Crystals that contain sulfur: formation energy and mean nearest-neighbour distance

The following table contains calculated values of formation energy and mean nearest-neighbour distance for 9 crystals that contain sulfur. The calculations were carried out in VASP 6.6.1 with r2SCAN+D3(BJ). It should be kept in mind that the mean atomic mass follows from the formula and is not a result of the calculations.

\begin{tabular}{lrrrr}
\hline
crystal & structure & formation energy (eV/atom) & mean nearest-neighbour distance (Å) & mean atomic mass (u) \\
\hline
Pt4Te5S3 & P3m1 & -0.41 & 2.55 & 126.21 \\
Ga4Tl4Se7S & P3m1 & -0.42 & 2.56 & 105.08 \\
Sn3Se4S2 & C2/m & -0.48 & 2.63 & 81.79 \\
In2SeS & Pm & -0.70 & 2.55 & 85.17 \\
Zr2Se3S & Cm & -1.65 & 2.62 & 75.24 \\
ReSeS & P-3m1 & -0.26 & 2.43 & 99.08 \\
Zr2Sn2SeS7 & P3m1 & -1.20 & 2.58 & 60.27 \\
CS2 & Pbcn & 0.19 & 1.55 & 25.38 \\
As4S3 & R-3m & -0.09 & 2.51 & 56.55 \\
\hline
\end{tabular}

The smallest mean nearest-neighbour distance in this set, 1.55 Å, belongs to CS2, and the largest mean nearest-neighbour distance, 2.63 Å, belongs to Sn3Se4S2. In general, the mean nearest-neighbour distance tends to be smaller where the formation energy is higher. This is a tendency, not a strict rule. The trend does not hold everywhere. Compared with Zr2Sn2SeS7, Sn3Se4S2 has a higher formation energy (-0.48 eV/atom against -1.20 eV/atom), but its mean nearest-neighbour distance is larger (2.63 Å against 2.58 Å).